### Calculated static permittivity, band gap, density and refractive index of crystals of space group P1

Calculations with PBEsol in the unnamed code gave the static permittivity, band gap, density and refractive index of 11 crystals of space group P1, which are collected in the table below.

```
crystal      static relative permittivity  band gap (eV)  density (g/cm³)  long-wavelength refractive index
KNaLi6Pb2O8                            13            1.6              5.0                             1.990
MgGa2Te3Se                             12            1.5              5.0                             2.959
AlGa3In2N6                             11            1.3              6.1                             2.527
GaAg2BSeS3                             11            1.4              5.2                             2.889
Zn3Be2CdTe6                            11            1.7              5.7                             2.920
Al3GaIn2N6                             11            2.0              5.3                             2.401
GeSnSeS3                               10            1.7              3.8                             2.554
Si2GeN4                                 9            3.7              3.9                             2.145
SiGe3N4O2                               7            3.2              4.2                             1.985
Si3GeN4O2                               7            4.2              3.3                             1.892
SiGeO4                                  4            4.3              2.5                             1.499
```

No crystal in the table exceeded AlGa3In2N6 in density (6.1 g/cm³), and none fell below SiGeO4 (2.5 g/cm³). A smaller band gap was usually found in the crystals whose density was higher. Compared with MgGa2Te3Se, Zn3Be2CdTe6 had a higher density, 5.7 g/cm³ against 5.0 g/cm³, and yet a larger band gap, 1.7 eV against 1.5 eV, contrary to the tendency. Splitting the table gave a mean density of 3.5 g/cm³ for the 5 crystals that contain germanium and of 5.4 g/cm³ for the others.